# Calculated outward shift of the neighbours, maximum shift of a host atom and defect formation energy of point defects in crystals that contain nickel

Using MACE-MPA-0 as implemented in MACE, we computed the outward shift of the neighbours, maximum shift of a host atom and defect formation energy of 9 point defects in crystals that contain nickel. The table below summarizes these values.

```
crystal      crystal structure                                                                        defect  mean outward shift of neighbours (Å)  max. shift of a host atom (Å)  defect formation energy (eV)
Co2Ni2SiGe                  Pm                   Co-on-Ge antisite (next to 6 Co and 4 Ni), cell of 24 atoms                                -0.017                           0.07                          1.34
Fe2Ni2PdPt3               Cmmm                                           Fe-on-Ni antisite, cell of 32 atoms                                 0.005                           0.03                         -0.02
BeNi                    P4/mmm  Be-on-Ni antisite, −0.8% biaxial strain in the (001) plane, cell of 32 atoms                                 0.005                           0.04                          0.00
ZrNi3                 P6_3/mmc                                           Zr-on-Ni antisite, cell of 24 atoms                                 0.068                           0.20                          3.43
NiCuSi            half-Heusler                                           Cu-on-Ni antisite, cell of 24 atoms                                 0.054                           0.10                          0.63
LuNi2Si2                I4/mmm    Lu-on-Ni antisite, −1% biaxial strain in the (001) plane, cell of 25 atoms                                 0.257                           0.27                          2.50
NiAs                 NiAs type                                                  Ni vacancy, cell of 31 atoms                                -0.037                           0.11                          0.78
Al5NiCu                    R3m                                           Ni-on-Cu antisite, cell of 28 atoms                                -0.023                           0.05                         -0.57
NbNi3                     Pmmn                                    Ni vacancy (site 2 of 2), cell of 31 atoms                                -0.021                           0.07                          1.78
```

The values of the defect formation energy span from -0.57 eV, found for the Ni-on-Cu antisite in Al5NiCu, to 3.43 eV, found for the Zr-on-Ni antisite in ZrNi3. In general, the maximum shift of a host atom is larger where the defect formation energy is higher, although the trend is not strict. Compare the Ni vacancy in NbNi3 with the Ni vacancy in NiAs. The defect formation energy is higher for the Ni vacancy in NbNi3 (1.78 eV against 0.78 eV), but the maximum shift of a host atom of the Ni vacancy in NbNi3 is smaller (0.07 Å against 0.11 Å).

The defects studied carry no charge, and their energies are for atoms exchanged with the pure elements.